**Computed lattice parameter c and Drude plasma energy for crystals of the CdI2 type**

The values in the table are the lattice parameter c and Drude plasma energy of 11 crystals of the CdI2 type, each calculated with r2SCAN in the unnamed code.

```
crystal  c (Å)  Drude plasma energy (eV)
Al2Pt     6.20                       6.6
Na2F      5.93                       4.0
AsTe2     5.49                       9.3
Ta2Si     5.45                       4.2
Hf2C      5.30                       4.0
Zr2N      5.26                       3.9
Nb2B      5.03                       4.7
Ta2B      5.02                       5.1
Ag2H      5.01                       6.3
V2B       4.56                       4.5
NbW2      2.77                       7.6
```

Knowing the lattice parameter c of a crystal here said little about its Drude plasma energy. The lattice parameter c hardly separated AsTe2 from Ta2Si (5.49 Å against 5.45 Å). The Drude plasma energy did, at 9.3 eV against 4.2 eV. The highest Drude plasma energy belonged to AsTe2 (9.3 eV), the lowest to Zr2N (3.9 eV).